## Worked example: lattice parameter b and volume per atom of crystals of space group Pm that contain sulfur

Here the lattice parameter b and volume per atom of 20 crystals of space group Pm that contain sulfur are shown. Each value was calculated in GPAW, with PBE+D3(BJ) as the method.

```
crystal       b (Å)  volume per atom (Å³)
TiMoS4       3.2004                 17.32
ReMo3Se3S5   3.1639                 17.86
W3MoSe4S4    3.2129                 18.63
NbMoSe2S2    3.2865                 19.07
Nb2SeS3      3.3304                 19.17
Nb3MoSe3S5   3.3091                 19.20
TaWSe2S2     3.2955                 19.28
Ti2W2Se5S3   3.2756                 19.41
TaPtSeS3     3.4487                 19.41
Mo4Te3S5     3.2727                 19.77
ZrHfSeS5     3.6156                 20.59
ZrTiSe2S2    3.5558                 21.11
Nb4Te3Se2S3  3.3982                 21.55
NbSnSeS3     3.5326                 21.93
GeSnSe3S     3.6842                 23.04
ZrHfSe2S2    3.6721                 23.11
Ga3InSe2S2   3.7538                 24.38
ZrHfTeSeS2   3.7102                 24.69
Al4Te2SeS    3.8669                 26.72
HfSnTe3S     3.8081                 29.06
```

For Al4Te2SeS, the lattice parameter b is largest in the table, at 3.8669 Å. For ReMo3Se3S5, it is smallest, at 3.1639 Å. When the crystals are compared in pairs, the one with the larger lattice parameter b usually also has the larger volume per atom. An exception to this tendency is formed by Nb2SeS3 and Mo4Te3S5. The lattice parameter b of Nb2SeS3 is larger (3.3304 Å against 3.2727 Å), yet its volume per atom (19.17 Å³) is smaller than that of Mo4Te3S5 (19.77 Å³).